We calculated the net spin moments per atom of 9 crystals that contain cobalt with LDA, running GPAW, and the values are set out in the table below. The mean atomic mass was derived from the formula of each crystal rather than from the calculations.

```
crystal      structure  mean atomic mass (u)  net moment per atom (μB)
Co2ReSi        Heusler                  83.0                      0.21
MnFe2Co         P4/mmm                  56.4                      1.64
MnFeCoSi         F-43m                  49.5                      0.92
CoCu           WC type                  61.2                      0.68
MnCoSb    half-Heusler                  78.5                      1.00
FeCo         CsCl type                  57.4                      2.14
NbCo         CsCl type                  75.9                      0.00
CoW          CsCl type                 121.4                      0.00
CoNiRu2          P-6m2                  79.9                      0.16
```

For the 3 crystals that contain iron, the mean net spin moment per atom was 1.57 μB. For the rest of the table it was 0.34 μB. Where the net spin moment per atom was larger, the mean atomic mass was mostly lower. An exception was found in Co2ReSi and NbCo. Although the net spin moment per atom was larger for Co2ReSi (0.21 μB) than for NbCo (0.00 μB), the mean atomic mass of Co2ReSi was higher: 83.0 u against 75.9 u. The tendency was likewise broken by MnCoSb when set beside CoCu. Its net spin moment per atom was larger, 1.00 μB as opposed to 0.68 μB for CoCu, while its mean atomic mass was higher, 78.5 u as opposed to 61.2 u.